The table below lists the Fermi velocity and density of states near the Fermi level of 12 crystals that contain aluminium, calculated with r2SCAN in VASP. With PBE, the crystal structures had been relaxed prior to the calculations reported here. Unlike the other columns, the mean atomic mass follows from the formula alone and was not calculated.

```
crystal           mean Fermi velocity (×10⁵ m/s)  mean atomic mass (u)  DOS within 0.2 eV of the Fermi level (states/eV per atom)
AlSbAsP (Pmm2)                              5.96                 63.66                                                        0.2
Al2CuAg (P4/mmm)                            9.22                 56.34                                                        0.3
AlIn3 (P4/mmm)                             10.14                 92.86                                                        0.5
MnAl2Ag (P4/mmm)                            5.86                 54.19                                                        0.4
TiAl2Cu (R3m)                               3.21                 41.34                                                        0.6
TiAl (R-3m)                                 2.90                 37.42                                                        1.0
AlFeNi2 (P4/mmm)                            3.65                 50.05                                                        0.6
Al2Ni (Immm)                                7.75                 37.55                                                        0.3
ZrAl (R-3m)                                 4.17                 59.10                                                        0.8
ZrAl (WC type)                              3.64                 59.10                                                        1.1
AlCoAg (P3m1)                               5.65                 64.59                                                        0.4
NbAlRu2 (P4/mmm)                            4.67                 80.51                                                        0.3
```

For Fermi velocity, the extremes are AlIn3 with 10.14 ×10⁵ m/s and TiAl with 2.90 ×10⁵ m/s. Across the table, Fermi velocity and density of states near the Fermi level tend to move in opposite directions: where the Fermi velocity is higher, the density of states near the Fermi level is mostly lower. This does not hold for AlIn3 and NbAlRu2. The Fermi velocity of AlIn3 is higher (10.14 ×10⁵ m/s against 4.67 ×10⁵ m/s), while its density of states near the Fermi level is higher (0.5 states/eV per atom against 0.3 states/eV per atom). Although the Fermi velocity of AlFeNi2 (3.65 ×10⁵ m/s) is close to that of ZrAl (WC type) (3.64 ×10⁵ m/s), their density of states near the Fermi level differs clearly, at 0.6 states/eV per atom and 1.1 states/eV per atom.